For 6 crystals of space group I4/mmm that contain oxygen, the net spin moments per atom listed in the table are results of calculations carried out with CP2K 2026.2 at the PBEsol level. The geometries entering these calculations stem from an earlier relaxation with r2SCAN. Only the mean atomic mass is independent of the calculations, being determined by the formula alone.

| crystal | mean atomic mass (u) | net moment per atom (μB) |
|---|---|---|
| VO2 | 27.6 | 0.330 |
| Sr2VO4 | 41.5 | 0.118 |
| Ca2VO4 | 27.9 | 0.114 |
| Sr2MnO4 | 42.0 | 0.000 |
| Ca3Ru2O7 | 36.2 | 0.000 |
| Sr3Ru2O7 | 48.1 | 0.000 |

Taken together, the entries show the net spin moment per atom falling as the mean atomic mass grows in most cases, so that a higher mean atomic mass mostly goes with a smaller net spin moment per atom. One departure from the trend concerns Sr2VO4 and Ca2VO4. Although the mean atomic mass of Sr2VO4 is higher, at 41.5 u compared with 27.9 u, its net spin moment per atom is larger, 0.118 μB against 0.114 μB. For the 3 crystals that contain vanadium, the mean net spin moment per atom comes to 0.187 μB, and for the remaining crystals to 0.000 μB. Although the mean atomic masses of VO2 (27.6 u) and Ca2VO4 (27.9 u) are almost equal, their net spin moments per atom differ markedly, at 0.330 μB and 0.114 μB.